Crystals of space group Pm: volume per atom and density

The table lists the volume per atom and density of 9 crystals of space group Pm, calculated with rev-vdW-DF2 in VASP 6.6.1. The mean atomic mass column is taken from the formulas rather than computed.

```
crystal,volume per atom (Å³),density (g/cm³),mean atomic mass (u)
TaNbS4,19.26,5.78,67.02
Nb3Co3Si2GeSn,15.57,7.50,70.30
Mo4TeSe3S4,19.72,6.15,73.05
Bi2Sb6SeS11,25.00,5.25,79.01
Sn4Te2Se3O3,24.01,5.85,84.58
Nb3MoTe2Se6,22.94,6.66,91.97
Ge3PbSe4,24.91,6.17,92.62
W2Te3S,24.75,8.75,130.42
SnPb3Te2Se2,31.93,7.50,144.18
```

- Looking across the table, mean atomic mass and volume per atom mostly move together, a higher mean atomic mass usually meaning a larger volume per atom.
- Nb3MoTe2Se6 runs against this trend: its mean atomic mass is higher than that of Bi2Sb6SeS11 (91.97 u against 79.01 u), yet its volume per atom, at 22.94 Å³, is smaller than the 25.00 Å³ of Bi2Sb6SeS11.
- Of all entries, SnPb3Te2Se2 has the largest volume per atom, at 31.93 Å³, and Nb3Co3Si2GeSn the smallest, at 15.57 Å³.